The mean nearest-neighbour distance and band gap of 15 sheets that contain nitrogen, calculated at the PBEsol level with Quantum ESPRESSO, are listed in the table.

```
crystal    mean nearest-neighbour distance (Å)  band gap (eV)
Sc4NCl4O                                  2.35           0.00
Hf2BrN2Cl                                 2.34           2.21
AlB3N4                                    1.50           4.16
AlB2N3                                    1.52           3.89
WNCl                                      2.18           0.00
WBrN                                      2.23           0.00
B3P2N                                     1.59           0.85
AlN                                       1.80           2.97
GaN                                       1.84           2.34
Hf2BrN2F                                  2.27           2.46
B3PN2                                     1.54           2.00
Al3BN4                                    1.62           3.01
WIN                                       2.31           0.00
Al2BN3                                    1.58           3.31
Hf2IBrN2                                  2.41           1.02
```

The largest mean nearest-neighbour distance is found for Hf2IBrN2 (2.41 Å), the smallest for AlB3N4 (1.50 Å). In most cases, the mean nearest-neighbour distance is smaller where the band gap is larger. One counterexample is found in Hf2BrN2F, whose band gap is larger than that of B3P2N (2.46 eV against 0.85 eV) while its mean nearest-neighbour distance is larger (2.27 Å against 1.59 Å).